I calculated the minimum optical phonon frequency, formation energy and Young's modulus of 8 crystals that contain carbon with MACE-MPA-0 in MACE 0.3.16, and the results are in the table below.

| crystal | min. optical phonon at Γ (cm⁻¹) | formation energy (eV/atom) | Young's modulus (GPa) |
|---|---|---|---|
| ZrTi5C2N2 (C2) | 161.02 | −1.100 | 249.1 |
| GeC2O6 (C2) | 154.10 | −1.246 | 180.8 |
| TaNb3C4 (C2/m) | 103.61 | −0.573 | 478.0 |
| Ta3NbC5 (Cm) | 90.25 | −0.191 | 351.8 |
| Hf3Nb2C5 (R-3m) | 89.11 | −0.847 | 474.1 |
| Hf2NbMoC4 (Cmm2) | 73.97 | −0.192 | 158.0 |
| ZrMoCN (P3m1) | 63.01 | −0.509 | 262.5 |
| ZrVSiC (P4/mmm) | −164.06 | −0.161 | 164.5 |

On the whole, the minimum optical phonon frequency tends to be lower where the formation energy is higher. Compare Ta3NbC5 and ZrMoCN: the formation energy is higher for Ta3NbC5 (−0.191 eV/atom, against −0.509 eV/atom), but the minimum optical phonon frequency is higher (90.25 cm⁻¹, against 63.01 cm⁻¹). ZrVSiC has the highest formation energy in the table, −0.161 eV/atom, and GeC2O6 the lowest, −1.246 eV/atom.

In the phonon table, a negative frequency stands for an imaginary one. It means the structure is not stable in this form.